We ran PET-OMAD-S calculations in UPET 0.3.1 on 13 crystals of space group P-43m, and what you see in the table are the resulting Young's modulus, heat capacity at 300 K and volume per atom.

| crystal | Young's modulus (GPa) | isobaric heat capacity at 300 K (J/(K·mol of atoms)) | volume per atom (Å³) |
|---|---|---|---|
| In4SbAs3 | 63.9 | 24 | 29.79 |
| CaMg7Ge4 | 78.6 | 24 | 22.44 |
| MgZn3Se4 | 62.0 | 24 | 23.29 |
| Zn4TeO3 | 67.5 | 22 | 14.93 |
| Mg4Ag3PdSb4 | 56.2 | 25 | 22.00 |
| Be4SeS3 | 145.7 | 19 | 14.82 |
| MgZn3S4 | 73.9 | 22 | 20.02 |
| Cd4TeSe3 | 38.7 | 24 | 29.60 |
| Na7LiSe4 | 35.3 | 25 | 25.02 |
| ZrTi3Ni4Sn4 | 175.9 | 23 | 17.33 |
| Al4As3N | 113.1 | 21 | 18.98 |
| MgZn3Te4 | 51.5 | 24 | 29.30 |
| ZnBe3Se4 | 109.0 | 21 | 18.20 |

Among these crystals, In4SbAs3 has the largest volume per atom, 29.79 Å³, while Be4SeS3 has the smallest, 14.82 Å³. Now compare Young's modulus with volume per atom: crystals with a higher Young's modulus mostly have a smaller volume per atom. Not every crystal fits, though. In4SbAs3 has a Young's modulus of 63.9 GPa against 35.3 GPa for Na7LiSe4, but its volume per atom, at 29.79 Å³, is larger than the 25.02 Å³ of Na7LiSe4. In the series MgZn3S4 20.02 Å³, MgZn3Se4 23.29 Å³, MgZn3Te4 29.30 Å³, one element is swapped for the next one down its group, and the volume per atom increases at each step.